# Properties of crystals that contain selenium: quasiparticle mass enhancement and maximum instantaneous d-shell moment

Calculations with PBEsol+DMFT in w2dynamics supplied the quasiparticle mass enhancement and maximum instantaneous d-shell moment shown below for 17 crystals that contain selenium. The calculations start from structures relaxed beforehand with r2SCAN+D3(BJ). The DMFT results are for the paramagnetic state at 600 K.

| crystal | structure | mass enhancement | max. instantaneous moment of a d shell (μB) |
|---|---|---|---|
| NiSe2 | P6_3mc | 1.101 | 1.00 |
| PdSe2 | CdI2 type | 1.035 | 0.95 |
| NbBSe | R-3m | 1.055 | 1.68 |
| TiSe2 | R-3m | 1.099 | 1.47 |
| TiSe2 | Pa-3 | 1.242 | 1.49 |
| V3SnSe8 | P-3m1 | 1.760 | 2.00 |
| VSe2 | P6_3/mmc | 1.621 | 1.87 |
| VSnSe4 | P2/m | 1.769 | 2.01 |
| VSe2 | R3m | 1.599 | 1.92 |
| VSe2 | CdI2 type | 1.617 | 1.93 |
| TiTeSe | P2_1/m | 1.128 | 1.51 |
| VSn3Se8 | P-3m1 | 1.986 | 2.10 |
| TiSe2 | R3m | 1.088 | 1.47 |
| TiNbSe | P4/nmm | 1.142 | 1.74 |
| Nb3ReSe8 | Cm | 1.151 | 1.71 |
| Ni2PtSe6 | R-3 | 1.143 | 1.09 |
| TiSe2 | P6_3/mmc | 1.085 | 1.47 |

The maximum instantaneous d-shell moment is largest for VSn3Se8 and smallest for PdSe2, the two values being 2.10 μB and 0.95 μB. Crystals with a larger quasiparticle mass enhancement tend to have a larger maximum instantaneous d-shell moment as well, although the relation is not strict. One exception is Ni2PtSe6: its quasiparticle mass enhancement of 1.143 is larger than the 1.055 of NbBSe, but its maximum instantaneous d-shell moment, 1.09 μB, is smaller than that of NbBSe, 1.68 μB. Another exception concerns NiSe2 and TiSe2 (P6_3/mmc). Of the two, NiSe2 has the larger quasiparticle mass enhancement, 1.101 as opposed to 1.085, whereas its maximum instantaneous d-shell moment is smaller: 1.00 μB for NiSe2 and 1.47 μB for TiSe2 (P6_3/mmc). Splitting the table gives a mean maximum instantaneous d-shell moment of 1.97 μB for the 6 crystals that contain vanadium and of 1.42 μB for all others. With a quasiparticle mass enhancement of 1.035, PdSe2 nearly matches NbBSe (1.055). Its maximum instantaneous d-shell moment of 0.95 μB, however, is clearly different from the 1.68 μB of NbBSe.